Here the surface energy and mean nearest-neighbour distance of 13 films that contain rhodium are shown. Each value was calculated in VASP, with r2SCAN as the method.

| crystal | crystal structure | film | surface energy (J/m²) | mean nearest-neighbour distance (Å) |
|---|---|---|---|---|
| AlRh3(0001) | P6_3/mmc | 4.3 Å | 2.01 | 2.580 |
| RhPSe(110) | P2_13 | 8.2 Å | 1.87 | 2.291 |
| LiRh2As(110) | Heusler | 6.2 Å | 1.10 | 2.486 |
| LaRhGe3(100) | I4mm | 4.4 Å | 1.07 | 2.611 |
| RhGe(001) | Pnma | 6.5 Å | 1.64 | 2.436 |
| RhRu(001) | C2/m | 12.3 Å | 2.76 | 2.612 |
| Al2NiRh(110) | P4/mmm | 8.3 Å | 1.80 | 2.467 |
| RhSb3(110) | Im-3 | 16.3 Å | 1.03 | 2.596 |
| NbRh(110) | P4/mmm | 8.0 Å | 2.66 | 2.732 |
| Al3NiPtRh(110) | P4mm | 6.2 Å | 1.64 | 2.507 |
| Zr2Rh(101) | I4/mcm | 6.3 Å | 1.84 | 2.655 |
| RhPb(10-11) | P6/mmm | 12.1 Å | 1.06 | 2.665 |
| TiRhAs(110) | half-Heusler | 10.3 Å | 1.84 | 2.470 |

Of all crystals in the table, RhRu(001) has the highest surface energy, 2.76 J/m², while RhSb3(110) has the lowest surface energy, 1.03 J/m². If the mean nearest-neighbour distance and the surface energy of the crystals are compared, no clear pattern is found. Zr2Rh(101) and RhPb(10-11) have nearly the same mean nearest-neighbour distance, 2.655 Å and 2.665 Å, but clearly different values of surface energy: 1.84 J/m² for Zr2Rh(101) and 1.06 J/m² for RhPb(10-11).